The following values of surface energy, work function and density of states near the Fermi level were computed for 10 films with (001) faces. All calculations were performed with PBEsol in VASP.

| crystal | crystal structure | film | surface energy (J/m²) | work function (eV) | DOS within 0.2 eV of the Fermi level (states/eV per atom) |
|---|---|---|---|---|---|
| Nb(001) | bcc | 4.9 Å | 2.5 | 3.7 | 0.9 |
| YSb(001) | rock salt | 12.2 Å | 0.6 | 4.2 | 0.1 |
| W(001) | Pm-3n | 8.2 Å | 3.7 | 4.4 | 0.8 |
| NiPdSiGe(001) | P2_1/m | 6.0 Å | 1.5 | 4.5 | 0.5 |
| RhGe(001) | P2_13 | 7.3 Å | 1.4 | 4.6 | 0.6 |
| Ta2V(001) | Fmmm | 19.9 Å | 2.5 | 4.9 | 1.4 |
| NiAs2(001) | Pnnm | 8.9 Å | 1.2 | 4.9 | 0.5 |
| Pt2SiGe(001) | P2_1/c | 3.7 Å | 1.1 | 4.9 | 0.6 |
| Rh(001) | fcc | 20.9 Å | 2.8 | 5.2 | 1.4 |
| Pt(001) | fcc | 5.9 Å | 2.3 | 5.8 | 1.8 |

The highest density of states near the Fermi level in the table is found for Pt(001), at 1.8 states/eV per atom, and the lowest density of states near the Fermi level for YSb(001), at 0.1 states/eV per atom. The density of states near the Fermi level and the surface energy are seen to rise together in most cases, so that crystals with a higher density of states near the Fermi level tend to show a higher surface energy.

An exception to this is found in Pt(001) and W(001). The density of states near the Fermi level of Pt(001) is higher (1.8 states/eV per atom against 0.8 states/eV per atom), yet its surface energy is lower, at 2.3 J/m² compared with 3.7 J/m². The same is observed for Pt2SiGe(001) relative to NiPdSiGe(001): with 0.6 states/eV per atom against 0.5 states/eV per atom, the density of states near the Fermi level of Pt2SiGe(001) is higher, and yet its surface energy is lower, at 1.1 J/m² compared with 1.5 J/m².